### Worked example: work function and density of states near the Fermi level of films with (11-20) faces

We look at 9 films with (11-20) faces. The table gives their work function and density of states near the Fermi level. The values were calculated in Quantum ESPRESSO with PBEsol.

```
crystal	crystal structure	film	work function (eV)	DOS within 0.2 eV of the Fermi level (states/eV per atom)
NiPdSi4(11-20)	R-3m	5.9 Å	5.04	0.47
Si2GeSnC2(11-20)	P3m1	5.2 Å	4.72	0.31
NiPdSi(11-20)	P3m1	4.0 Å	4.69	0.85
Ge3C(11-20)	P3m1	3.6 Å	4.57	0.43
MoC(11-20)	WC type	8.7 Å	4.34	0.45
TaMoC2(11-20)	P-6m2	4.4 Å	4.28	0.66
Ti5Te2Se3(11-20)	–	8 Å, Te at the surface	4.09	0.91
TiVCN(11-20)	R3m	5.9 Å	3.97	0.59
TiCuO2(11-20)	R-3m	7.3 Å	3.19	0.36
```

Is the density of states near the Fermi level related to the work function here? The table shows no clear link. The density of states near the Fermi level ranges from 0.31 states/eV per atom for Si2GeSnC2(11-20) to 0.91 states/eV per atom for Ti5Te2Se3(11-20).